## Minimum direct gaps in a set of crystals that contain zirconium

Here we look at 8 crystals that contain zirconium. Their minimum direct gaps were calculated with G0W0@PBEsol, using VASP 6.6.1, and are given in the table. For the crystal structures we relied on a previous relaxation done with PBEsol. We did not need any calculation for the mean atomic mass, because it comes straight from the formula.

| crystal | minimum direct gap (eV) | mean atomic mass (u) |
|---|---|---|
| ZrCoBi (half-Heusler) | 1.80 | 120 |
| ZrO2 (P4_2/nmc) | 5.79 | 41 |
| SrZrO3 (cubic perovskite) | 5.37 | 45 |
| ZrPtGe (half-Heusler) | 2.41 | 120 |
| ZrO2 (I4_1/amd) | 5.98 | 41 |
| Zr3HfO8 (P-42m) | 5.92 | 48 |
| BaSrZr2O6 (R3m) | 4.90 | 50 |
| ZrHfTi2O8 (Cmm2) | 4.08 | 41 |

ZrO2 (I4_1/amd) comes out with the largest minimum direct gap in the table, 5.98 eV, while ZrCoBi has the smallest, 1.80 eV. Crystals with a higher mean atomic mass mostly have a smaller minimum direct gap. This does not hold for Zr3HfO8 and ZrHfTi2O8, though: the mean atomic mass of Zr3HfO8 is higher (48 u compared with 41 u), yet its minimum direct gap is larger than that of ZrHfTi2O8 (5.92 eV compared with 4.08 eV).